Here are 10 crystals of space group I-42m that contain selenium. We calculated their formation energy and band gap with PBE, using Quantum ESPRESSO. Everything is calculated except the mean atomic mass. That one you read off the formula.

```
crystal,formation energy (eV/atom),mean atomic mass (u),band gap (eV)
Zn2InAuSe4,-0.4891,95,0.0
In2CdSe4,-0.5765,94,0.8
ZnIn2Se4,-0.5970,87,0.8
Zn2InAgSe4,-0.5499,84,0.4
CaIn2Se4,-0.8822,84,1.0
Zn2InCuSe4,-0.5645,78,0.2
Zn4TeSe2S,-0.6512,72,1.2
LiZn2InSe4,-0.7869,71,1.4
Mg4TeSe2S,-1.1871,52,2.4
Li3PSe4,-0.7701,46,1.9
```

Which crystal has the largest band gap? That's Mg4TeSe2S, at 2.4 eV. The smallest belongs to Zn2InAuSe4, at 0.0 eV. Now compare the formation energy with the band gap. A higher formation energy mostly comes with a smaller band gap. Here's an exception. The formation energy of Li3PSe4, -0.7701 eV/atom, is higher than the -0.8822 eV/atom of CaIn2Se4. Even so, the band gap of Li3PSe4 is larger: 1.9 eV, where CaIn2Se4 has 1.0 eV. Mean band gap: 0.7 eV for the 7 crystals that contain indium, 1.8 eV for the others. Here's a series where just one element moves down its group: Zn2InCuSe4 0.2 eV, Zn2InAgSe4 0.4 eV, Zn2InAuSe4 0.0 eV. The band gap goes up at some steps and down at others.

These results say nothing about whether the crystals can be made. Some of them have only been proposed on paper.